For 16 crystals that contain indium, I calculated the density, mean nearest-neighbour distance and formation energy with LDA in VASP 6.6.1. The results are in the table below. I should add that the mean atomic mass comes from the formula, not from the calculations.

| crystal | density (g/cm³) | mean nearest-neighbour distance (Å) | formation energy (eV/atom) | mean atomic mass (u) |
|---|---|---|---|---|
| Sc4AlInN6 (Cmmm) | 5.21 | 2.15 | -1.722 | 33.81 |
| In4AsP3 (Amm2) | 5.11 | 2.54 | -0.211 | 78.39 |
| YInAg3Au (R3m) | 10.64 | 2.85 | -0.358 | 120.72 |
| Al2InSbAs4 (Pm) | 4.81 | 2.49 | -0.139 | 73.78 |
| Sc2AlGa2InN6 (C2) | 6.19 | 2.09 | -1.089 | 37.93 |
| In2O3 (R-3c) | 7.41 | 2.11 | -1.928 | 55.53 |
| Eu4InAg3As4 (P-6m2) | 8.42 | 2.77 | -0.759 | 112.16 |
| In2Pd8Se (P4/mmm) | 11.28 | 2.65 | -0.427 | 105.45 |
| Li2InCl5 (I4/m) | 3.09 | 2.35 | -1.561 | 38.24 |
| InCuTe2 (I-42d) | 6.26 | 2.59 | -0.220 | 108.39 |
| Al3InSb4 (R3m) | 4.73 | 2.67 | -0.115 | 85.35 |
| InBi (zinc blende) | 7.30 | 2.88 | 0.043 | 161.90 |
| Ga3In2Bi2As3 (R3m) | 6.52 | 2.58 | -0.041 | 108.15 |
| Sc6In2CN (Fm-3m) | 5.06 | 2.39 | -1.066 | 52.54 |
| InS (I4/mcm) | 5.25 | 2.66 | -0.500 | 73.44 |
| In3Au (Fm-3m) | 10.18 | 3.06 | 0.013 | 135.36 |

There is a general tendency for the mean atomic mass to be higher where the mean nearest-neighbour distance is larger. For Al3InSb4 and InCuTe2 the tendency is reversed. The mean nearest-neighbour distance is 2.67 Å for Al3InSb4 and 2.59 Å for InCuTe2, while the mean atomic mass is 85.35 u and 108.39 u, so that the mean atomic mass of Al3InSb4 is lower despite its larger mean nearest-neighbour distance. The mean nearest-neighbour distance ranges from 2.09 Å for Sc2AlGa2InN6 to 3.06 Å for In3Au. The densities here are likely to be slightly too high, since LDA usually gives volumes somewhat smaller than measured.